Using VASP 6.6.1 at the PBE level, the Young's modulus, elastic constant C11, elastic constant C12 and elastic constant C44 were worked out for 13 crystals of space group P-3m1 that contain oxygen, as the table shows.

| crystal | Young's modulus (GPa) | C11 (GPa) | C12 (GPa) | C44 (GPa) |
|---|---|---|---|---|
| Sr2MnSnO6 | 61.9 | 115.6 | 34.9 | 5 |
| Ba2SrO3 | 104.4 | 125.2 | 45.4 | 43 |
| ScInCu2O4 | 110.9 | 182.8 | 66.9 | 19 |
| ScAlCu2O4 | 145.4 | 214.5 | 74.9 | 27 |
| BaSr2Ti3O9 | 264.7 | 313.7 | 95.9 | 103 |
| HfAl2CdO6 | 170.5 | 230.8 | 117.9 | 75 |
| La2O3 | 99.7 | 197.4 | 118.5 | 56 |
| YScAl2O6 | 234.7 | 274.6 | 121.8 | 130 |
| LuScAl2O6 | 245.6 | 288.0 | 124.5 | 132 |
| Y2O3 | 116.7 | 242.3 | 137.6 | 77 |
| ScIn3O6 | 134.4 | 229.0 | 155.1 | 58 |
| AlGa2InO6 | 189.3 | 273.2 | 173.5 | 94 |
| Ga2O3 | 39.7 | 227.0 | 187.1 | 8 |

Among these crystals, BaSr2Ti3O9 had the highest Young's modulus, at 264.7 GPa, and Ga2O3 the lowest, at 39.7 GPa. Broadly, the crystals with the higher elastic constants C44 were also those with the higher Young's moduli.

One exception was La2O3 compared with ScInCu2O4. Its elastic constant C44 was higher, at 56 GPa versus 19 GPa, but its Young's modulus, at 99.7 GPa, was lower than the 110.9 GPa of ScInCu2O4. The 5 crystals that contain aluminium had a mean Young's modulus of 197.1 GPa, the rest one of 116.5 GPa.